# Minimum direct gaps for crystals that contain lanthanum: calculated values

The following table holds calculated values of the minimum direct gaps for 9 crystals that contain lanthanum. The calculations were done with PBE+D3(BJ) in VASP. All structures used here had first been relaxed with PBE. The column with the mean atomic mass is given by the formula alone and is not a calculated result.

| crystal | structure | minimum direct gap (eV) | mean atomic mass (u) |
|---|---|---|---|
| LaAlO3 | I4/mcm | 3.675 | 43 |
| LaAlO3 | R-3c | 4.088 | 43 |
| LaLuAl2O6 | I-42m | 3.867 | 46 |
| LaSO | Cmce | 2.005 | 62 |
| RbLaO2 | R-3m | 3.532 | 64 |
| LaAgSO | P4/nmm | 1.341 | 74 |
| Cs3La3Si2Br4 | Cc | 0.698 | 99 |
| Cs3La3Si2I4 | Cc | 0.640 | 115 |
| LaI3 | P6_3/m | 2.203 | 130 |

- Where the minimum direct gap is larger, the mean atomic mass is mostly lower.
- An exception is seen with LaI3 and LaAgSO: LaI3 has the larger minimum direct gap (2.203 eV against 1.341 eV), yet its mean atomic mass (130 u) is higher than that of LaAgSO (74 u).
- Of all crystals listed, LaAlO3 (R-3c) has the largest minimum direct gap, at 4.088 eV, and Cs3La3Si2I4 the smallest, at 0.640 eV.
- For the 3 crystals that contain aluminium, the mean minimum direct gap is 3.877 eV. For the remaining ones, it is 1.736 eV.